### Calculated formation energy, volume per atom and electronic permittivity of crystals that contain gold

Calculated values of the formation energy, volume per atom and electronic permittivity are reported here for 7 crystals that contain gold. All calculations were carried out in VASP 6.6.1 at the PBE+D3(BJ) level.

| crystal | formation energy (eV/atom) | volume per atom (Å³) | electronic relative permittivity |
|---|---|---|---|
| Au2IBr (I4_1md) | -0.1616 | 30.8 | 5.70 |
| AuBr (I4_1/amd) | -0.1624 | 28.0 | 5.64 |
| AuBr (P4_2/ncm) | -0.1791 | 27.3 | 6.32 |
| Au4Br3Cl (Imm2) | -0.1713 | 27.1 | 5.63 |
| Au2BrCl (I-4m2) | -0.1802 | 26.3 | 5.63 |
| Au4BrCl3 (Imm2) | -0.1893 | 25.5 | 5.59 |
| AuCl (I4_1/amd) | -0.1979 | 24.7 | 5.55 |

Crystals with a higher electronic permittivity tend to have a larger volume per atom as well. This tendency is not followed by AuBr (P4_2/ncm) and Au2IBr. Although AuBr (P4_2/ncm) has the higher electronic permittivity (6.32, compared with 5.70 for Au2IBr), its volume per atom of 27.3 Å³ is smaller than the 30.8 Å³ of Au2IBr. The mean electronic permittivity is 5.60 for the 4 crystals that contain chlorine and 5.89 for all others.